**Table of ionisation energy, electron affinity and minimum direct gap for sheets that contain tellurium**

Below you will find 8 sheets that contain tellurium, each with its ionisation energy, electron affinity and minimum direct gap as calculated in GPAW with PBEsol. For the crystal structures, a relaxation with another method, r2SCAN, was done first.

```
crystal   ionisation energy (eV)  electron affinity (eV)  minimum direct gap (eV)
Ga2Te3                       4.5                    4.26                     0.31
As2Te3                       4.6                    4.07                     0.67
Sb2Te3                       4.7                    4.03                     0.80
BiSbTe3                      5.1                    4.29                     1.06
Bi2Te3                       5.1                    4.11                     1.16
Al3TeSeS                     5.5                    3.72                     1.73
Ga3TeSeS                     5.5                    3.77                     1.82
In3TeSeS                     5.6                    4.21                     1.49
```

The ionisation energy and the minimum direct gap mostly move together in this table, with a higher ionisation energy usually meaning a larger minimum direct gap. The tendency does not hold for In3TeSeS and Ga3TeSeS. Although In3TeSeS has a higher ionisation energy (5.6 eV against 5.5 eV), its minimum direct gap (1.49 eV) is smaller than that of Ga3TeSeS (1.82 eV). The minimum direct gap ranges from 0.31 eV for Ga2Te3 up to 1.82 eV for Ga3TeSeS. If you separate out the 3 crystals that contain sulfur, their mean minimum direct gap is 1.68 eV, compared with 0.80 eV for the rest.